The table below lists the minimum direct gap and mean nearest-neighbour distance of 10 films that contain arsenic, all calculated with r2SCAN in the unnamed code.

```
crystal,crystal structure,film,minimum direct gap (eV),mean nearest-neighbour distance (Å)
FeAsSe(001),P2_1/c,10.8 Å,0.225,2.2872
La5As4P(010),Immm,6.1 Å,0.368,2.9593
CuAsS(100),Pnma,11.3 Å,0.395,2.2472
AlInBiAs(11-20),R3m,20.1 Å,0.413,2.5702
Cs6InAs3(010),P2_1/m,12.9 Å,0.492,3.2061
LaAs2(001),P2_1/c,15.2 Å,0.544,2.6685
Al3InSb3As(11-20),R3m,13.0 Å,0.555,2.5846
AlGaIn4As6(010),Cm,12.6 Å,1.078,2.5230
Al2GaInSbAs3(010),Cm,10.4 Å,1.363,2.4898
MgBe2As2(11-20),P-3m1,3.8 Å,2.243,2.2894
```

The largest minimum direct gap in the table belongs to MgBe2As2(11-20) (2.243 eV), the smallest to FeAsSe(001) (0.225 eV). Between the mean nearest-neighbour distance and the minimum direct gap no clear relation can be seen in this table. In mean nearest-neighbour distance, FeAsSe(001) and MgBe2As2(11-20) are almost alike, at 2.2872 Å and 2.2894 Å. In minimum direct gap they are not: FeAsSe(001) has 0.225 eV, MgBe2As2(11-20) has 2.243 eV.